## A look at elastic constant C12, shear modulus and formation energy in crystals that contain barium

The following table brings together 8 crystals that contain barium, with elastic constant C12, shear modulus and formation energy for each, as calculated with SevenNet-0+D3(BJ) in the program SevenNet.

<table>
<tr><th>crystal</th><th>structure</th><th>C12 (GPa)</th><th>shear modulus (GPa)</th><th>formation energy (eV/atom)</th></tr>
<tr><td>BaInAs</td><td>P3m1</td><td>28.80</td><td>8.21</td><td>-0.7346</td></tr>
<tr><td>BaZrI2O2</td><td>P4mm</td><td>32.95</td><td>19.48</td><td>-2.5027</td></tr>
<tr><td>BaSr2MgGe2O8</td><td>P-3m1</td><td>59.50</td><td>53.15</td><td>-2.6082</td></tr>
<tr><td>Ba3ZrPb2O9</td><td>P-3m1</td><td>69.45</td><td>66.95</td><td>-2.3428</td></tr>
<tr><td>Ba2HfPbO6</td><td>P4/mmm</td><td>64.25</td><td>80.55</td><td>-2.6658</td></tr>
<tr><td>Ba3ZrSn2O9</td><td>P-3m1</td><td>89.48</td><td>86.32</td><td>-2.7148</td></tr>
<tr><td>BaTaNO2</td><td>P4mm</td><td>108.48</td><td>92.61</td><td>-2.4495</td></tr>
<tr><td>Ba3ZrHf2O9</td><td>P-3m1</td><td>98.04</td><td>97.78</td><td>-3.4624</td></tr>
</table>

There is a general trend linking the two properties. Crystals whose shear modulus is higher mostly have an elastic constant C12 that is higher too. Ba2HfPbO6 and Ba3ZrPb2O9 go against the tendency: Ba2HfPbO6 has the higher shear modulus of the two (80.55 GPa against 66.95 GPa), while its elastic constant C12 is lower (64.25 GPa against 69.45 GPa). BaInAs has the lowest elastic constant C12 in the table (28.80 GPa), and BaTaNO2 the highest (108.48 GPa).